Comparing density of states near the Fermi level and Fermi velocity across crystals that contain tantalum

Here we have calculated the density of states near the Fermi level and Fermi velocity for 10 crystals that contain tantalum, using PBE as the method and FLEUR as the program, and collected the results in a table. Before these calculations, the crystal structures had already been relaxed with a different method, LDA. The values of mean atomic mass are not outcomes of the calculations but follow from the formula of each crystal.

\begin{tabular}{lrrrr}
\hline
crystal & structure & DOS within 0.2 eV of the Fermi level (states/eV per atom) & mean Fermi velocity (×10⁵ m/s) & mean atomic mass (u) \\
\hline
TaN & rock salt & 0.4 & 10.0 & 97.5 \\
TaNbC2 & P4/mmm & 0.3 & 8.8 & 74.5 \\
TaWC2 & R-3m & 0.4 & 7.7 & 97.2 \\
TaC & zinc blende & 0.4 & 7.1 & 96.5 \\
TiTaCN & R3m & 0.3 & 7.0 & 63.7 \\
TaNbC2 & P-6m2 & 0.4 & 6.4 & 74.5 \\
TaVSi2 & Pmmm & 0.6 & 5.3 & 72.0 \\
TaCu & WC type & 0.6 & 4.9 & 122.2 \\
TiTaW2 & Cmm2 & 1.1 & 3.8 & 149.1 \\
TaCrC2 & R-3m & 0.6 & 3.5 & 64.2 \\
\hline
\end{tabular}

If we sort the table by Fermi velocity, TaN comes out on top with 10.0 ×10⁵ m/s, and TaCrC2 sits at the bottom with 3.5 ×10⁵ m/s. The density of states near the Fermi level and the Fermi velocity generally move in opposite directions here: where the density of states near the Fermi level is higher, the Fermi velocity is usually lower. An exception can be found in TaN and TiTaCN. With 0.4 states/eV per atom, TaN has a higher density of states near the Fermi level than TiTaCN with 0.3 states/eV per atom, yet its Fermi velocity (10.0 ×10⁵ m/s) is higher than the Fermi velocity of TiTaCN (7.0 ×10⁵ m/s).